The table below lists the shear modulus, c-axis product of resistivity and mean free path and bulk modulus of 14 crystals of space group P4/mmm. All values were calculated with PBEsol in VASP 6.6.1.

```
crystal   shear modulus (GPa)  c-axis product of resistivity and mean free path (×10⁻¹⁶ Ω m²)  bulk modulus (GPa)
SrAgO2                  53.23                                                          696.00                 106
Al3Cu2Ru                85.53                                                           22.36                 155
NiRuGe2                 46.65                                                           13.62                 193
TaNbAg2                 39.66                                                           13.26                 172
Y2Sc2O                  46.57                                                           11.24                  75
MgTaPt2                 96.98                                                           11.06                 181
InAg2Au                 25.85                                                           10.24                 115
Ti2CN                  210.27                                                            8.92                 286
AlRh2Ir                131.55                                                            8.60                 263
RhW                    171.04                                                            8.46                 323
TiMo3                   94.38                                                            7.57                 231
NiAgRu2                 86.40                                                            7.29                 241
Ta3W                    74.12                                                            5.80                 236
CuRh                    65.11                                                            5.54                 220
```

The crystal with the largest c-axis product of resistivity and mean free path is SrAgO2 (696.00 ×10⁻¹⁶ Ω m²), and the one with the smallest c-axis product of resistivity and mean free path is CuRh (5.54 ×10⁻¹⁶ Ω m²). In this table, a larger c-axis product of resistivity and mean free path mostly comes with a lower bulk modulus. We should read this as a tendency, since not every pair of crystals follows it. We can see an exception when we compare Ti2CN with CuRh. Ti2CN has the larger c-axis product of resistivity and mean free path (8.92 ×10⁻¹⁶ Ω m² against 5.54 ×10⁻¹⁶ Ω m²), and yet its bulk modulus of 286 GPa is higher than the 220 GPa of CuRh. For Y2Sc2O the c-axis product of resistivity and mean free path is 11.24 ×10⁻¹⁶ Ω m², and for MgTaPt2 it is 11.06 ×10⁻¹⁶ Ω m², which is very close. The bulk modulus of the two is not close at all: 75 GPa compared with 181 GPa. We can split the table into two groups. The 4 crystals that contain silver have an average c-axis product of resistivity and mean free path of 181.70 ×10⁻¹⁶ Ω m², and the other crystals average 10.32 ×10⁻¹⁶ Ω m².